**Work function and density of states near the Fermi level of films with (100) faces**

For each of 8 films with (100) faces, the workflow calculated the work function and density of states near the Fermi level with vdW-DF-C09, using SIESTA 5.4.2. The results are collected in the following table. A prior relaxation with r2SCAN provided the crystal structures on which these calculations are based.

```
crystal,crystal structure,film,work function (eV),DOS within 0.2 eV of the Fermi level (states/eV per atom)
Ti2Cu(100),I4/mmm,7.2 Å,2.987,1.2
Al4RuMo(100),Cmmm,4.5 Å,4.305,0.9
TiSi(100),Pnma,6.5 Å,2.832,0.6
AlNi(100),C2/m,16.0 Å,4.302,0.6
LaRhGe3(100),I4mm,8.8 Å,3.977,0.5
VWN2(100),Imm2,8.4 Å,4.355,0.4
ZnGaCuIr(100),I-4m2,7.6 Å,4.378,0.4
CoNi2Si6(100),Immm,7.6 Å,4.909,0.3
```

Across the table, crystals with a higher density of states near the Fermi level mostly have a smaller work function, although the link is not strict. The tendency does not hold for Al4RuMo(100) and LaRhGe3(100). Here the crystal with the higher density of states near the Fermi level is Al4RuMo(100) (0.9 states/eV per atom against 0.5 states/eV per atom), but the work function of Al4RuMo(100) (4.305 eV) is larger than that of LaRhGe3(100) (3.977 eV). Among all entries, Ti2Cu(100) shows the highest density of states near the Fermi level and CoNi2Si6(100) the lowest density of states near the Fermi level, with values of 1.2 states/eV per atom and 0.3 states/eV per atom respectively.